This table holds calculated densities of states near the Fermi level for 8 crystals that contain niobium. The method is LDA, and the program is SIESTA. Unlike the other columns, the mean atomic mass is taken from the formula alone.

| crystal | DOS within 0.2 eV of the Fermi level (states/eV per atom) | mean atomic mass (u) |
|---|---|---|
| NbAl3 (I4/mmm) | 0.129 | 43.5 |
| CaNbO3 (cubic perovskite) | 0.226 | 36.2 |
| Ti2Ta2NbC5 (R3m) | 0.304 | 61.1 |
| TiNbCN (R3m) | 0.333 | 41.7 |
| NbMoN2 (P-3m1) | 0.374 | 54.2 |
| NbSi2 (P6_222) | 0.391 | 49.7 |
| ZrNbPb2O6 (P4/mmm) | 0.420 | 69.5 |
| Nb2AgRu3 (R-3m) | 1.561 | 99.5 |

Crystals with a higher mean atomic mass mostly have a higher density of states near the Fermi level too. Compare Ti2Ta2NbC5 and NbSi2. The mean atomic mass of Ti2Ta2NbC5 is higher, 61.1 u against 49.7 u, but its density of states near the Fermi level is lower: 0.304 states/eV per atom against 0.391 states/eV per atom.